I calculated the formation energy and mean nearest-neighbour distance of 9 crystals of three elements with rev-vdW-DF2, using VASP, and the table lists the results. Unlike the other columns, the mean atomic mass comes from the formula and not from any calculation.

```
crystal   structure  formation energy (eV/atom)  mean nearest-neighbour distance (Å)  mean atomic mass (u)
CuSnO2         P4mm                       −0.96                                 2.03                    54
Zr4Te7Se       P3m1                       −0.84                                 2.89                   111
LiPd2Sn     Heusler                       −0.65                                 2.73                    85
PdBrCl          R3m                       −0.38                                 2.57                    74
In2TeSe      P6_3mc                       −0.37                                 2.77                   109
Ga2PCl         P3m1                       −0.32                                 2.50                    51
GeSb2Te4      I-4m2                        0.00                                 3.01                   118
FeRu2Sn     Heusler                        0.03                                 2.68                    94
RuPI          P-6m2                        0.16                                 2.56                    86
```

Of the crystals listed, RuPI has the highest formation energy, 0.16 eV/atom, and CuSnO2 the lowest, −0.96 eV/atom. The mean atomic mass does not follow the formation energy in any clear way here.